## Results for crystals that contain antimony: net spin moment per atom and formation energy

We calculated net spin moment per atom and formation energy for 14 crystals that contain antimony. The runs used PBEsol in VASP. Results are in the table. Note on the mass column: it is taken from the formula and was not calculated.

| crystal | mean atomic mass (u) | net moment per atom (μB) | formation energy (eV/atom) |
|---|---|---|---|
| CrSbO3 (R3c) | 44.4 | 0.000 | -1.6120 |
| Mn2CuSbSe4 (Cm) | 76.4 | 0.000 | -0.1903 |
| LaCeAu2Bi2Sb2 (Pmm2) | 166.8 | 0.044 | -0.6880 |
| BaFe4Sb12 (Im-3) | 107.2 | 0.109 | -0.2558 |
| CrFeOs2Sb6As2 (Cm) | 114.1 | 0.161 | -0.0446 |
| MnCoSb6 (C2/m) | 105.6 | 0.249 | -0.1034 |
| MnRhSb6 (C2/m) | 111.1 | 0.249 | -0.1958 |
| ZnFe2HgSb4 (P-3m1) | 108.1 | 0.274 | 0.0382 |
| FeCu2MoSb2 (P4mm) | 87.1 | 0.405 | 0.3514 |
| Mn2ZnHgSb4 (P-3m1) | 107.9 | 0.628 | 0.0487 |
| VNiSb (half-Heusler) | 77.1 | 0.658 | -0.1255 |
| VCrSb2 (P-3m1) | 86.6 | 0.998 | 0.0781 |
| Mn3Cu3BiSb2 (P3m1) | 89.8 | 1.437 | 0.2194 |
| Mn2NiAgSb2 (R3m) | 86.7 | 1.467 | 0.0784 |

In most cases, a larger net spin moment per atom goes with a higher formation energy. VNiSb and ZnFe2HgSb4 go against this. VNiSb has the larger net spin moment per atom (0.658 μB against 0.274 μB), yet its formation energy is lower: -0.1255 eV/atom against 0.0382 eV/atom.